The table lists the lattice parameter a and transverse speed of sound of 11 crystals of space group Pmm2, as calculated at the PET-OMAD-S+D3(BJ) level with UPET 0.3.1. The mean atomic mass is not a result of the calculations but follows directly from the chemical formula.

| crystal | mean atomic mass (u) | a (Å) | transverse speed of sound (km/s) |
|---|---|---|---|
| AlIn3Sb4 | 107 | 4.49 | 1.967 |
| Cd4Te3Se | 114 | 4.46 | 1.459 |
| Mg4Te3Se | 70 | 4.41 | 1.628 |
| Cd3TeSeS | 96 | 4.29 | 1.563 |
| MgZn5Te6 | 93 | 4.27 | 1.915 |
| AlIn3As4 | 84 | 4.19 | 2.226 |
| Zn4Te3Se | 90 | 4.17 | 2.035 |
| AlIn3P4 | 62 | 4.04 | 2.705 |
| MgZn5Se6 | 69 | 3.97 | 2.190 |
| MgZn5S6 | 45 | 3.78 | 2.721 |
| AlIn3N4 | 53 | 3.38 | 3.070 |

- Crystals with a higher transverse speed of sound tend to have a smaller lattice parameter a.
- A departure from this tendency is seen for AlIn3Sb4 and Cd3TeSeS. Although the transverse speed of sound of AlIn3Sb4 (1.967 km/s) is higher than that of Cd3TeSeS (1.563 km/s), its lattice parameter a is larger, at 4.49 Å against 4.29 Å.
- Descending one group in the series MgZn5S6 2.721 km/s, MgZn5Se6 2.190 km/s, MgZn5Te6 1.915 km/s, with all other elements unchanged, leads to a lower transverse speed of sound at each step.